# Computed distance to the site's neighbours and maximum gap near the Fermi level of point defects in crystals that contain arsenic

Calculated values of the distance to the site's neighbours and maximum gap near the Fermi level are reported for 8 point defects in crystals that contain arsenic. All calculations were performed with VASP at the PBE level.

```json
[
  {"crystal": "BAs", "crystal structure": "I-4m2", "defect": "6.25% C, −0.8% biaxial strain in the (001) plane", "mean distance to neighbours (Å)": 2.0741, "max. gap near the Fermi level (eV)": 0.8},
  {"crystal": "Li4Zn4AsP3", "crystal structure": "P-43m", "defect": "C-doped, cell of 48 atoms", "mean distance to neighbours (Å)": 2.2457, "max. gap near the Fermi level (eV)": 1.2},
  {"crystal": "Ga5AsP4", "crystal structure": "Imm2", "defect": "10% Si", "mean distance to neighbours (Å)": 2.3055, "max. gap near the Fermi level (eV)": 1.1},
  {"crystal": "Al4GaAsP4", "crystal structure": "Cm", "defect": "S-doped, cell of 30 atoms", "mean distance to neighbours (Å)": 2.4486, "max. gap near the Fermi level (eV)": 1.5},
  {"crystal": "RuAs2", "crystal structure": "Pnnm", "defect": "Rh-doped, cell of 24 atoms", "mean distance to neighbours (Å)": 2.4998, "max. gap near the Fermi level (eV)": 0.3},
  {"crystal": "Al4Sb2AsP", "crystal structure": "P-42m", "defect": "Cd-doped, cell of 32 atoms", "mean distance to neighbours (Å)": 2.7084, "max. gap near the Fermi level (eV)": 0.4},
  {"crystal": "AlGa5As5P", "crystal structure": "P3m1", "defect": "6.67% Te", "mean distance to neighbours (Å)": 2.7200, "max. gap near the Fermi level (eV)": 0.4},
  {"crystal": "Al7Sb3As4", "crystal structure": "R3m", "defect": "Te-doped, cell of 42 atoms", "mean distance to neighbours (Å)": 2.7365, "max. gap near the Fermi level (eV)": 0.2}
]
```

A larger distance to the site's neighbours is generally accompanied by a smaller maximum gap near the Fermi level, although the trend is not strict. This tendency is not followed by S-doped Al4GaAsP4 and BAs with 6.25% C. Although the distance to the site's neighbours of S-doped Al4GaAsP4 is larger (2.4486 Å against 2.0741 Å), its maximum gap near the Fermi level of 1.5 eV is larger than the 0.8 eV of BAs with 6.25% C. With 1.5 eV, the maximum gap near the Fermi level of S-doped Al4GaAsP4 is the largest in the set. The smallest maximum gap near the Fermi level, 0.2 eV, is calculated for Te-doped Al7Sb3As4.